Band gap and lattice parameter b for a set of crystals of space group Pm that contain sulfur

In this example we computed the band gap and lattice parameter b of 7 crystals of space group Pm that contain sulfur. Every calculation used PBE+D3(BJ) and was run in SIESTA.

```
crystal	band gap (eV)	b (Å)
ZnHg5S6	0.0	4.11
Zn5Cd2HgS8	1.5	3.91
Zn5Hg3S8	1.0	3.92
CdHg5S6	0.0	4.20
Zn5Cd3S8	1.8	3.90
Zn5CdHg2S8	1.2	3.91
Hg5PbS6	0.8	4.27
```

As a rule, a larger lattice parameter b went along with a smaller band gap in this table. The rule was a tendency, and it had exceptions. The trend did not hold for every pair. Hg5PbS6 had the larger lattice parameter b (4.27 Å against 4.11 Å), yet its band gap (0.8 eV) was larger than that of ZnHg5S6 (0.0 eV).

Band gaps from PBE+D3(BJ) usually fall below the measured values.